For 9 crystals that contain selenium, effective electron mass, density and effective hole mass were computed using PBEsol in Quantum ESPRESSO, and the results are collected below.

| crystal | electron mass (mₑ) | density (g/cm³) | hole mass (mₑ) |
|---|---|---|---|
| CdSe (zinc blende) | 0.05 | 5.6 | 0.1 |
| MgZn8CdSe10 (Pm) | 0.10 | 5.2 | 0.3 |
| MgZn4Te2Se3 (R3m) | 0.11 | 5.1 | 0.2 |
| Zn3Cd2SeS4 (R3m) | 0.12 | 4.7 | 0.3 |
| Be3Cd3SeS5 (P3m1) | 0.22 | 4.2 | 0.6 |
| BaSe (CsCl type) | 0.30 | 6.0 | 0.3 |
| Be4TeSe3 (P-43m) | 0.31 | 4.6 | 0.3 |
| SrLi4Se2I2 (P4/mmm) | 0.55 | 3.5 | 0.7 |
| MgSe2 (Pa-3) | 0.61 | 4.6 | 0.7 |

At 6.0 g/cm³, the density of BaSe is the highest in the set, while SrLi4Se2I2 sits at the bottom with 3.5 g/cm³. Broadly, where the density is higher, the effective hole mass is smaller. Compare BaSe with MgZn4Te2Se3. The density of BaSe is 6.0 g/cm³, that of MgZn4Te2Se3 5.1 g/cm³, and yet the effective hole mass of BaSe (0.3 mₑ) is larger than that of MgZn4Te2Se3 (0.2 mₑ).